## Crystals of three elements: calculated mean nearest-neighbour distance, density and minimum direct gap

For this part of the work we calculated the mean nearest-neighbour distance, density and minimum direct gap of 20 crystals of three elements, using PBEsol as implemented in VASP, and the results are collected in the table below. The column for mean atomic mass is derived from the formulas alone and required no calculation.

| crystal | structure | mean nearest-neighbour distance (Å) | mean atomic mass (u) | density (g/cm³) | minimum direct gap (eV) |
|---|---|---|---|---|---|
| K2CO3 | P2_1/c | 1.77 | 23 | 2.44 | 3.83 |
| GaAl3N4 | R-3m | 2.04 | 26 | 5.01 | 3.80 |
| SiGeO4 | Pmmm | 1.82 | 27 | 5.27 | 2.94 |
| SrCrO4 | I4_1/amd | 1.79 | 34 | 3.69 | 2.38 |
| SiPbO4 | Pmn2_1 | 1.89 | 50 | 7.67 | 0.35 |
| Ga5InP6 | Pmm2 | 2.37 | 54 | 4.30 | 1.37 |
| ScAlAs2 | P3m1 | 2.50 | 55 | 3.62 | 1.59 |
| SnSO | P2_13 | 2.30 | 56 | 5.89 | 0.35 |
| Hf3SiO8 | Immm | 1.91 | 58 | 8.57 | 2.68 |
| Rb4RuS4 | P-43m | 2.71 | 63 | 3.36 | 0.29 |
| AlGa2As3 | I-4m2 | 2.45 | 65 | 4.75 | 0.83 |
| MgZn3Se4 | Pm | 2.45 | 67 | 4.77 | 1.45 |
| La2SO2 | P-3m1 | 2.52 | 68 | 5.92 | 3.17 |
| CsBiF4 | R-3m | 2.42 | 70 | 5.93 | 4.60 |
| Lu2Hf2O7 | Fd-3m | 2.10 | 74 | 10.09 | 2.50 |
| Cd3TeS2 | I-4m2 | 2.59 | 88 | 5.29 | 0.49 |
| Zn3Te2Se | I-4m2 | 2.55 | 88 | 5.64 | 1.02 |
| Yb2SO | P4/mmm | 2.60 | 99 | 9.34 | 1.90 |
| ZnCd2Te3 | Imm2 | 2.69 | 112 | 5.82 | 0.76 |
| HgPbSe2 | P-4m2 | 2.77 | 141 | 7.00 | 0.58 |

There is a general tendency for the mean atomic mass to be higher where the mean nearest-neighbour distance is larger, even if not every crystal follows it. This tendency does not hold everywhere. ScAlAs2 has a larger mean nearest-neighbour distance than Lu2Hf2O7 (2.50 Å against 2.10 Å), yet its mean atomic mass of 55 u is lower than the 74 u of Lu2Hf2O7. Rb4RuS4 and CsBiF4 form a further exception: Rb4RuS4 has the larger mean nearest-neighbour distance of the two (2.71 Å against 2.42 Å), yet its mean atomic mass of 63 u is lower than the 70 u of CsBiF4. The mean nearest-neighbour distance ranges from 1.77 Å for K2CO3 up to 2.77 Å for HgPbSe2.